# Crystals of space group P3m1: calculated mean nearest-neighbour distance, shear modulus and transverse speed of sound

I ran PET-OMat-S calculations in UPET for 12 crystals of space group P3m1 and collected their mean nearest-neighbour distance, shear modulus and transverse speed of sound in the table below.

```
crystal      mean nearest-neighbour distance (Å)  shear modulus (GPa)  transverse speed of sound (km/s)
ZrTiRuN3                                  2.1349                  108                               3.8
B3BiSbAs                                  2.1953                   75                               3.3
TaNbWC3                                   2.2086                  164                               3.6
Zn5CdSe2S4                                2.3893                   28                               2.5
Si5Pb                                     2.4094                   36                               2.9
AlGa2As3                                  2.4860                   39                               2.9
AlIn2As3                                  2.5747                   29                               2.4
Cd2HgS3                                   2.5752                   18                               1.8
Cd3SeS2                                   2.5880                   17                               1.9
Ga3InSb2As2                               2.6002                   28                               2.3
Na12Zn2SeS7                               2.6302                   13                               2.4
AlAuTe2                                   2.6763                   10                               1.2
```

- Crystals with a higher shear modulus tend to have a higher transverse speed of sound as well, though not in every case.
- Not every crystal fits. Compared with Na12Zn2SeS7, Cd2HgS3 has a higher shear modulus (18 GPa versus 13 GPa) but a lower transverse speed of sound (1.8 km/s versus 2.4 km/s).
- Of all entries, TaNbWC3 shows the highest shear modulus (164 GPa), while AlAuTe2 shows the lowest shear modulus (10 GPa).